**Crystals that contain tungsten: density, formation energy and mean nearest-neighbour distance**

Calculated here with PBEsol in VASP: density, formation energy and mean nearest-neighbour distance of 14 crystals that contain tungsten, one row per crystal. The column for mean atomic mass is fixed by each formula and was not calculated.

```
crystal,density (g/cm³),formation energy (eV/atom),mean atomic mass (u),mean nearest-neighbour distance (Å)
WGeO4 (Cmmm),8.620,-1.821,53.4,1.908
HfW2MoO8 (P2/m),9.324,-2.290,64.2,1.976
Ni4WMo3Se16 (C2),7.417,-0.292,82.1,2.391
ZrW2MoN4 (P3m1),12.226,-0.737,76.4,2.171
WSi2 (P6_422),9.970,-0.381,80.0,2.562
Cr3WMo2N6 (Cm),9.525,-0.612,51.3,2.041
HfWSi (half-Heusler),11.322,0.550,130.1,2.649
Ti3CrW2N6 (P-6),8.918,-1.076,53.9,1.992
Ta3WO8 (P2/m),10.262,-2.485,71.2,1.999
WMoB4 (P-6m2),9.879,-0.431,53.8,1.932
NbW2Si5Ge (I4mm),8.911,-0.437,74.8,2.622
WMoS6 (P2_1),4.008,-0.356,59.0,2.177
BaCaW2S8 (I-4),4.365,-0.936,66.8,2.337
ZrWBi2O8 (C2),8.582,-2.179,68.4,2.004
```

Set side by side, mean nearest-neighbour distance and mean atomic mass mostly move in the same direction, a larger mean nearest-neighbour distance going with a higher mean atomic mass. Compared with HfW2MoO8, Cr3WMo2N6 has a larger mean nearest-neighbour distance, 2.041 Å against 1.976 Å, and nevertheless a lower mean atomic mass, 51.3 u against 64.2 u.

A further pair goes against the trend as well. Compared with Ta3WO8, WMoS6 has the larger mean nearest-neighbour distance, 2.177 Å against 1.999 Å, but its mean atomic mass, at 59.0 u, is lower than the 71.2 u of Ta3WO8. Looking down the mean nearest-neighbour distance column, the values run from 1.908 Å for WGeO4 to 2.649 Å for HfWSi.